**Computed effective electron mass, minimum direct gap and effective hole mass across crystals that contain molybdenum**

Calculated effective electron mass, minimum direct gap and effective hole mass are given for 9 crystals that contain molybdenum, using PBE as implemented in CP2K 2026.2. Before the present calculations, each structure was relaxed with rev-vdW-DF2. The mean atomic mass is not a calculated result but follows from the formula.

```
crystal          electron mass (mₑ)  minimum direct gap (eV)  hole mass (mₑ)  mean atomic mass (u)
CrMoO6 (P2_1/m)               1.652                      1.6           2.001                    30
CrMo3O12 (Pm)                 1.559                      1.3           1.803                    33
WMo3O12 (Pm)                  0.870                      2.2           1.760                    41
WMoO6 (P2_1/m)                0.503                      2.0           1.739                    47
WMo3O8 (P-6m2)                0.638                      1.3           0.562                    50
WMo3S8 (P-6m2)                0.637                      1.5           0.787                    61
WMoSe3S (P3m1)                0.536                      1.4           0.915                    91
WMoSe4 (P-3m1)                0.579                      1.3           0.970                    99
WMo3Te4Se4 (Pm)               0.569                      0.9           1.343                   108
```

Across the set, effective hole mass spans 0.562 mₑ (WMo3O8) to 2.001 mₑ (CrMoO6). Where the effective hole mass is larger, the mean atomic mass is usually lower. Compared with WMo3O8, WMo3Te4Se4 has a larger effective hole mass (1.343 mₑ versus 0.562 mₑ) and yet a higher mean atomic mass (108 u versus 50 u). On average, effective hole mass is 1.573 mₑ for the 5 crystals that contain oxygen and 1.004 mₑ for the rest.